### Crystals of space group Cmmm, calculated mean nearest-neighbour distance and density

SevenNet calculations with SevenNet-l3i5 gave the mean nearest-neighbour distance and density of the 15 crystals of space group Cmmm set out in the table. Mean atomic masses are worked out from the formulae alone and are not part of the computed results.

| crystal | mean nearest-neighbour distance (Å) | mean atomic mass (u) | density (g/cm³) |
|---|---|---|---|
| TiVO4 | 1.956 | 27 | 4.29 |
| Cr2MoO9 | 1.843 | 29 | 3.37 |
| NbSiO4 | 1.843 | 31 | 5.11 |
| SrCaTi2O6 | 2.085 | 32 | 4.45 |
| HfSi2SnO8 | 1.857 | 40 | 6.49 |
| ZrHfCr2N4 | 2.189 | 54 | 8.30 |
| CrPbO4 | 1.983 | 54 | 7.33 |
| Ba3MgSi8 | 2.716 | 55 | 3.73 |
| Ba3CaSi8 | 2.716 | 56 | 3.81 |
| Fe3Co | 2.435 | 57 | 8.41 |
| HfTiTa2O8 | 2.030 | 60 | 8.29 |
| Ba3SrSi8 | 2.742 | 60 | 4.02 |
| TiMnGa2 | 2.680 | 61 | 6.98 |
| TaFePb4O8 | 2.154 | 85 | 9.47 |
| GaAuTe2 | 2.918 | 130 | 8.64 |

Nearly matching mean atomic mass values, 54 u for CrPbO4 and 55 u for Ba3MgSi8, sit alongside a clear difference in mean nearest-neighbour distance, 1.983 Å against 2.716 Å. Mean atomic mass and mean nearest-neighbour distance broadly go together here: a higher mean atomic mass usually comes with a larger mean nearest-neighbour distance. Compare TaFePb4O8 and Ba3MgSi8. Although TaFePb4O8 has the higher mean atomic mass (85 u, with 55 u for Ba3MgSi8), its mean nearest-neighbour distance is smaller, at 2.154 Å against 2.716 Å.